**Crystals of space group P4/mmm: volume per atom, density and density of states near the Fermi level**

The table lists the volume per atom, density and density of states near the Fermi level of 15 crystals of space group P4/mmm, calculated with LDA in VASP 6.6.1. The mean atomic mass column reflects the formula of each crystal, not a computed value.

| crystal | volume per atom (Å³) | density (g/cm³) | DOS within 0.2 eV of the Fermi level (states/eV per atom) | mean atomic mass (u) |
|---|---|---|---|---|
| MnRh | 11.835 | 11.073 | 1.136 | 78.92 |
| NiIr3 | 13.045 | 20.219 | 1.089 | 158.84 |
| Mn2CrGaN | 10.244 | 7.963 | 1.001 | 49.12 |
| TaRhRu2 | 14.054 | 14.355 | 0.928 | 121.50 |
| NiW | 12.655 | 15.912 | 0.882 | 121.27 |
| TiAlCo2 | 11.602 | 6.896 | 0.815 | 48.18 |
| MgTiPt2 | 14.878 | 12.900 | 0.642 | 115.58 |
| CoNiP2 | 10.850 | 6.870 | 0.636 | 44.89 |
| Sr2RuSnO6 | 12.337 | 6.609 | 0.399 | 49.10 |
| Ag3Pd2 | 15.335 | 11.618 | 0.311 | 107.29 |
| Al2CuRh | 12.746 | 7.179 | 0.285 | 55.10 |
| CuScO2 | 9.925 | 5.877 | 0.278 | 35.12 |
| Pt4SiGe | 15.681 | 15.549 | 0.262 | 146.84 |
| WTeO6 | 13.466 | 6.280 | 0.060 | 50.93 |
| TiH2O | 11.976 | 2.284 | 0.050 | 16.47 |

Pt4SiGe tops the table in volume per atom with 15.681 Å³. CuScO2 sits at the bottom with 9.925 Å³. In general, where the volume per atom is larger, the mean atomic mass is higher too.

Ag3Pd2 and NiIr3 go the other way. Ag3Pd2 has the larger volume per atom, 15.335 Å³ against 13.045 Å³, and still its mean atomic mass is lower, 107.29 u against 158.84 u. Another exception involves TiH2O and Mn2CrGaN. TiH2O shows the larger volume per atom, 11.976 Å³ versus 10.244 Å³, but its mean atomic mass of 16.47 u is lower than the 49.12 u of Mn2CrGaN. LDA tends to give slightly smaller volumes than measured, and therefore slightly higher densities.